Crystals that contain cobalt: Debye temperature and bulk modulus

For 15 crystals that contain cobalt I have computed the Debye temperature and bulk modulus with EAM, using LAMMPS. The results are collected in the table below.

| crystal | elastic Debye temperature (K) | bulk modulus (GPa) |
|---|---|---|
| Fe4Co3Ni (Im-3m) | 402.68 | 173 |
| Co3Cu (P-6m2) | 400.41 | 164 |
| FeCoNiCu (Pmm2) | 374.46 | 140 |
| Co6NiPd (Pmn2_1) | 374.25 | 179 |
| FeCo3 (Cu3Au type) | 362.47 | 161 |
| FeCo4Pd (Cm) | 350.30 | 170 |
| Fe2CoPd (Cmmm) | 336.89 | 158 |
| Co2NiPt (C2/m) | 307.89 | 194 |
| Fe2Co5Pt3 (P3m1) | 296.25 | 190 |
| Fe3CoNiPt (Amm2) | 276.77 | 159 |
| FeCoPt (Imm2) | 266.19 | 194 |
| CoCu2Ag (P-6m2) | 260.47 | 121 |
| CoCu2Ag (P2) | 259.92 | 126 |
| CoCuAg (Imm2) | 258.70 | 134 |
| Fe2CoNi2Pt3 (Pmmm) | 257.73 | 193 |

Between bulk modulus and Debye temperature the table shows no evident connection.